# Calculated densities of states near the Fermi level for a set of crystals that contain aluminium

Listed below are 7 crystals that contain aluminium together with their densities of states near the Fermi level. These quantities were computed with PBE+SOC, and the calculations were run in Elk. The calculations rest on crystal structures obtained beforehand by relaxation with LDA. The column for mean atomic mass is derived from the composition of each crystal rather than from the calculations.

| crystal | DOS within 0.2 eV of the Fermi level (states/eV per atom) | mean atomic mass (u) |
|---|---|---|
| AlRu (CsCl type) | 0.75 | 64 |
| AlCu3 (Fm-3m) | 0.26 | 54 |
| AlRh (CsCl type) | 0.25 | 65 |
| AlAg3 (Fm-3m) | 0.25 | 88 |
| AlCo (CsCl type) | 0.38 | 43 |
| AlNi (CsCl type) | 0.41 | 43 |
| AlRu3 (Fm-3m) | 1.23 | 83 |

The values given here reveal no systematic dependence of the density of states near the Fermi level on the mean atomic mass. With mean atomic masses of 64 u and 65 u, AlRu and AlRh are nearly alike in this respect. Their densities of states near the Fermi level, however, are 0.75 states/eV per atom and 0.25 states/eV per atom respectively.